## Crystals of space group P4mm that contain arsenic: formation energy and maximum atomic spin moment

For each of 6 crystals of space group P4mm that contain arsenic, the table shows the formation energy and maximum atomic spin moment. These figures were computed with PBEsol, using VASP 6.6.1.

```
crystal      formation energy (eV/atom)  max. spin moment of an atom (μB)
Mn2Zn2SbAs                         0.05                               2.8
Mn2Cu2PbAs                         0.23                               3.7
Mn2Au2SbAs                         0.11                               3.6
Li4Fe4BiAs3                       -0.33                               0.4
Cr2Cu2AsP                         -0.09                               2.5
Fe4SbAs                            0.01                               2.5
```

As a rule here, the maximum atomic spin moment is larger in crystals whose formation energy is higher. Splitting the table helps here. The 3 crystals that contain manganese have a mean maximum atomic spin moment of 3.4 μB, the others one of 1.8 μB.